Here are Poisson's ratio, Young's modulus, elastic constant C12 and volume per atom of 13 crystals of space group R-3m. Every number comes from a PET-OMat-S calculation in UPET.

```
crystal,Poisson's ratio,Young's modulus (GPa),C12 (GPa),volume per atom (Å³)
RuMoN2,0.35,269.4,330.37,9.825
Hf3V2CN4,0.26,344.9,151.84,10.676
TaNbCo4,0.27,291.1,134.92,12.634
NbCr4C5,0.25,350.5,132.18,9.096
Sc5Al2N7,0.21,353.6,113.59,10.650
CuAg2O2,0.41,62.0,94.71,12.469
Al5Ni2,0.32,120.8,90.46,14.176
Ag2PSe,0.41,49.2,70.08,19.316
Al3Rh,0.28,140.0,57.40,15.444
In2AsP,0.30,72.2,37.56,22.467
BaAlAg2,0.32,42.9,35.83,27.385
CrCuS2,0.37,60.8,35.65,18.568
TlBiTe2,0.28,35.3,14.08,36.623
```

Mean Poisson's ratio: 0.38 for the 3 crystals that contain silver, 0.29 for the remaining ones. In most cases, the crystal with the higher Young's modulus has the lower Poisson's ratio.

RuMoN2 goes against this: its Young's modulus is higher than that of TlBiTe2 (269.4 GPa against 35.3 GPa), yet its Poisson's ratio is higher (0.35 against 0.28). Another case of this kind concerns CuAg2O2 and BaAlAg2. Of the two, CuAg2O2 has the higher Young's modulus, 62.0 GPa as opposed to 42.9 GPa, whereas its Poisson's ratio is higher: 0.41 against 0.32 for BaAlAg2.